# A table of formation energy, volume per atom, density and band gap for crystals that contain gallium

Here we have 10 crystals that contain gallium. For each one the table gives the formation energy, volume per atom, density and band gap. These are calculated values, from LDA runs in CP2K. Expect LDA to give volumes slightly below measurement. The densities will be slightly above.

\begin{tabular}{lrrrrr}
\hline
crystal & structure & formation energy (eV/atom) & volume per atom (Å³) & density (g/cm³) & band gap (eV) \\
\hline
Al2GaB3N6 & P3m1 & -1.1640 & 8.116 & 4.09 & 3.45 \\
Y3GaCdS7 & P6\_3 & -1.7079 & 19.838 & 4.70 & 1.94 \\
Al2Ga2AsN3 & Cm & -0.7276 & 13.139 & 4.90 & 0.00 \\
Ga4Te2SeS & Pm & -0.4739 & 25.817 & 5.19 & 0.41 \\
AlGaIn2Sb4 & R3m & -0.1197 & 30.880 & 5.47 & 0.00 \\
Ga3SbAs2 & P3m1 & -0.2407 & 24.073 & 5.53 & 0.00 \\
Ga8Sb3As4N & P3m1 & -0.1234 & 22.835 & 5.62 & 0.00 \\
Ga2Te2S & R3m & -0.2981 & 23.206 & 6.11 & 0.00 \\
Ga2InN3 & P6\_3mc & -0.5375 & 12.527 & 6.55 & 0.64 \\
Zn3GaNi3Sb & Amm2 & -0.0526 & 13.151 & 8.90 & 0.00 \\
\hline
\end{tabular}

A rough rule holds in this set. A larger band gap tends to come with a lower formation energy. Treat it as a tendency only. Here is a case that breaks the rule. Ga4Te2SeS has a band gap of 0.41 eV, Al2Ga2AsN3 one of 0.00 eV. So the band gap is larger for Ga4Te2SeS. Its formation energy is −0.4739 eV/atom, though, and that is higher than −0.7276 eV/atom for Al2Ga2AsN3. In this table, 4 crystals contain antimony. Their mean formation energy is −0.1341 eV/atom. The remaining crystals average −0.8182 eV/atom.